I calculated the net spin moments per atom of 13 crystals that contain chromium with r2SCAN, using VASP, and collected the results in the table below. The geometries were relaxed with LDA in a separate step before I ran these calculations. Unlike the other columns, the mean atomic mass needs no calculation beyond the formula.

| crystal | structure | mean atomic mass (u) | net moment per atom (μB) |
|---|---|---|---|
| ZrCr4N5 | I4/mmm | 36.9 | 1.135 |
| Cr3Te | Fm-3m | 70.9 | 0.791 |
| CrCuSe2 | R3m | 68.4 | 0.750 |
| LiCrS2 | P-3m1 | 30.8 | 0.750 |
| Cr2CuAgSe4 | Cm | 73.9 | 0.750 |
| Cr2CuSe4 | spinel | 69.1 | 0.741 |
| TaNbCr2CN3 | P4mm | 54.0 | 0.627 |
| CrGa4Fe2WGe4 | I-42m | 76.4 | 0.479 |
| NbCrN2 | R-3m | 43.2 | 0.473 |
| Nb2Cr2SiC3 | P3m1 | 44.2 | 0.472 |
| TiCrPb2O6 | P4/mmm | 61.0 | 0.200 |
| CrN | rock salt | 33.0 | 0.000 |
| CrPdSeO | Cm | 63.3 | 0.000 |

Across this table, the net spin moment per atom shows no clear dependence on the mean atomic mass.